**Computed lattice parameter a, lattice parameter b and bulk modulus for crystals of space group P1 that contain sulfur**

Listed below are the lattice parameter a, lattice parameter b and bulk modulus of 10 crystals of space group P1 that contain sulfur, as calculated with Stillinger-Weber using LAMMPS.

| crystal | a (Å) | b (Å) | bulk modulus (GPa) |
|---|---|---|---|
| Cd4TeSe2S | 8.2486 | 8.27 | 52 |
| Cd4TeSeS2 | 7.3875 | 7.41 | 54 |
| ZnCd8Hg3Se10S2 | 8.1089 | 8.47 | 56 |
| Hg4TeSeS2 | 7.4252 | 8.57 | 56 |
| ZnCd2HgS4 | 7.7797 | 7.74 | 66 |
| ZnHg2SeS2 | 7.0847 | 7.08 | 69 |
| Zn3Cd2HgS6 | 6.5027 | 6.89 | 70 |
| Zn2CdHgS4 | 6.8785 | 7.95 | 75 |
| Zn10TeSe3S6 | 5.5822 | 8.83 | 82 |
| Zn4TeSeS2 | 6.9441 | 8.03 | 85 |

The largest lattice parameter a in the table is found for Cd4TeSe2S, at 8.2486 Å, and the smallest for Zn10TeSe3S6, at 5.5822 Å. Where the bulk modulus is higher, the lattice parameter a is mostly smaller. Counter to this tendency, the lattice parameter a of ZnCd2HgS4 (7.7797 Å) is larger than that of Cd4TeSeS2 (7.3875 Å), even though the bulk modulus of ZnCd2HgS4 is higher (66 GPa vs 54 GPa). A monotonic increase of the lattice parameter a is found down the group in the series Zn4TeSeS2 6.9441 Å, Cd4TeSeS2 7.3875 Å, Hg4TeSeS2 7.4252 Å.